## Crystals of space group P6_3/mmc: mean nearest-neighbour distance and density

Below are the mean nearest-neighbour distance and density of 6 crystals of space group P6_3/mmc. They were calculated, not measured. The method was SevenNet-0, and the program was SevenNet 0.13.0. The column of mean atomic mass was not calculated. It is derived from each formula.

| crystal | mean atomic mass (u) | mean nearest-neighbour distance (Å) | density (g/cm³) |
|---|---|---|---|
| CuAg3 | 97 | 2.8229 | 9.71 |
| LaCrGe3 | 82 | 2.6352 | 7.05 |
| V3Sn | 68 | 2.6088 | 7.21 |
| Co | 59 | 2.4810 | 9.00 |
| Zr2CO | 53 | 2.3134 | 6.81 |
| Mg2Ge | 40 | 2.8377 | 3.41 |

The highest density in the table belongs to CuAg3, with 9.71 g/cm³. The lowest belongs to Mg2Ge, with 3.41 g/cm³. In most pairs of crystals, the one with the higher density also has the higher mean atomic mass. Co and LaCrGe3 go against this tendency. Co has the higher density, 9.00 g/cm³ against 7.05 g/cm³. Yet its mean atomic mass is lower, 59 u against 82 u. LaCrGe3 is less dense than Co, although its atoms are heavier. The reason is the space per atom. Each atom of LaCrGe3 occupies 19.3 Å³. In Co the value is 10.9 Å³.